The table lists the volume per atom, density and minimum direct gap of 9 crystals that contain germanium. All values were calculated with PBE in GPAW. The calculations treat all these crystals alike. They do not reveal whether each can be made. Some exist only on paper.

```
crystal             volume per atom (Å³)  density (g/cm³)  minimum direct gap (eV)
Ge2SnTe3 (P-3m1)                    28.8              6.2                    0.291
Zr2GeO6 (P-3m1)                     10.5              6.1                    2.252
Ge2SnTe2Se (P3m1)                   28.2              5.9                    0.544
ZrGeO4 (I4_1/a)                     10.7              5.9                    3.850
Ge8Te3Se2S3 (C2/m)                  23.6              5.4                    0.198
ZrSi4GeN8 (F-43m)                    9.7              4.8                    2.907
CsGeI3 (P2_1/m)                     49.4              3.9                    2.688
SiGe (R3m)                          22.1              3.8                    0.539
Si3Ge (Pmma)                        21.3              3.1                    0.594
```

The density is highest for Ge2SnTe3 (6.2 g/cm³). It is lowest for Si3Ge (3.1 g/cm³). The minimum direct gap does not follow the density in any clear way. Neither rises nor falls with the other.